Below are 9 crystals that contain germanium with their transverse speed of sound, band gap, longitudinal speed of sound and elastic constant C44. The values were calculated with PW91, using VASP 6.6.1.

```
crystal	structure	transverse speed of sound (km/s)	band gap (eV)	longitudinal speed of sound (km/s)	C44 (GPa)
SiGe	zinc blende	3.807	0.62	6.243	66.4
TiNiGe	half-Heusler	3.529	0.62	6.235	91.2
SiGe5	P-3m1	3.137	0.00	5.142	41.4
Ni3Ge	Cu3Au type	3.032	0.00	5.761	100.7
GeSe	rock salt	2.836	0.00	4.629	30.6
ZrPtGe	half-Heusler	2.429	1.19	4.731	72.1
HfPtGe	half-Heusler	2.185	1.06	4.287	76.1
GeSe	R3m	2.164	0.49	3.641	27.9
GeTe	R3m	2.008	0.58	3.321	25.2
```

The elastic constant C44 does not follow the band gap in any clear way in this set.